Calculated effective electron mass and band gap of crystals that contain sulfur

Using VASP with r2SCAN+D4, we computed effective electron mass and band gap for 18 crystals that contain sulfur. The values follow. These calculations use structures relaxed with PBE+D3(BJ). Only the mean atomic mass is not a calculated quantity, as it is set by the formula.

| crystal | structure | electron mass (mₑ) | mean atomic mass (u) | band gap (eV) |
|---|---|---|---|---|
| MgAl2S4 | R-3m | 0.47 | 29.5 | 2.5 |
| AgSO3 | P2_1/m | 1.01 | 37.6 | 1.6 |
| Al2SeS | P6_3mc | 0.50 | 41.2 | 1.5 |
| AuSO3 | P2_1/m | 0.60 | 55.4 | 0.4 |
| GaInS2 | P-6m2 | 0.19 | 62.2 | 1.4 |
| GaInS2 | R3m | 0.19 | 62.2 | 1.4 |
| AlGaIn2Se2S2 | Pm | 0.19 | 68.6 | 1.4 |
| AlGa3In4Se4S4 | Pm | 0.18 | 71.2 | 1.2 |
| GaInSeS | Pm | 0.15 | 73.9 | 1.1 |
| InSb3Se3S3 | R3m | 0.19 | 81.3 | 0.4 |
| In2SeS | P-3m1 | 0.13 | 85.2 | 0.9 |
| In4Se3S | Pmn2_1 | 0.12 | 91.0 | 0.9 |
| Sb4TeSe3S2 | Cm | 0.57 | 91.6 | 0.4 |
| InBi3Se3S3 | R3m | 0.19 | 107.5 | 0.7 |
| Bi2Sb6Te6SeS5 | Pm | 0.18 | 107.7 | 0.7 |
| Bi2Sb6Te6Se5S | Pm | 0.15 | 117.1 | 0.5 |
| Bi2Sb2Te2Se3S | Pm | 0.16 | 118.6 | 0.4 |
| Bi2Te2S | R-3m | 0.08 | 141.0 | 0.3 |

Values of effective electron mass run from 0.08 mₑ (Bi2Te2S) up to 1.01 mₑ (AgSO3). Crystals whose effective electron mass is larger tend to have a lower mean atomic mass. This does not hold for Sb4TeSe3S2 and GaInS2 (P-6m2). Although Sb4TeSe3S2 has the larger effective electron mass (0.57 mₑ against 0.19 mₑ), its mean atomic mass of 91.6 u is higher than the 62.2 u of GaInS2 (P-6m2). Likewise, InBi3Se3S3 has a larger effective electron mass than GaInSeS (0.19 mₑ versus 0.15 mₑ) but a higher mean atomic mass (107.5 u versus 73.9 u). The 9 crystals that contain indium have a mean effective electron mass of 0.17 mₑ, the others one of 0.41 mₑ.